Listed below are the degree of spin polarisation near the Fermi level, density of states near the Fermi level and maximum atomic spin moment of 8 crystals with the Heusler structure, as calculated with PW91 in SIESTA 5.4.2. For the crystal structures, a prior relaxation with PBE was used. The mean atomic mass is not a result of the calculations. It follows directly from the chemical formula.

| crystal | degree of spin polarisation (%) | DOS within 0.2 eV of the Fermi level (states/eV per atom) | mean atomic mass (u) | max. spin moment of an atom (μB) |
|---|---|---|---|---|
| GaCoW2 | 47 | 0.92 | 124.08 | 1.13 |
| GaFe2Co | 63 | 1.08 | 60.09 | 2.31 |
| FePt2Ir | 6 | 1.23 | 159.56 | 3.17 |
| TiMnCo2 | 65 | 0.47 | 55.17 | 3.24 |
| MnInNi2 | 36 | 0.68 | 71.79 | 3.59 |
| MnNi2Sb | 11 | 0.58 | 73.52 | 3.64 |
| MnAlAu2 | 31 | 0.40 | 118.97 | 4.02 |
| MnPd2Sb | 13 | 0.38 | 97.38 | 4.08 |

Of all entries, TiMnCo2 has the highest degree of spin polarisation near the Fermi level (65 %) and FePt2Ir the lowest (6 %). Sorting by mean atomic mass brings out a trend: the degree of spin polarisation near the Fermi level is mostly lower where the mean atomic mass is higher, even if not in every case. One exception is GaCoW2: its mean atomic mass is higher than that of MnNi2Sb (124.08 u against 73.52 u), yet its degree of spin polarisation near the Fermi level is higher, at 47 % against 11 %. The 3 crystals that contain cobalt have a mean degree of spin polarisation near the Fermi level of 58 %. For the others, the mean is 19 %.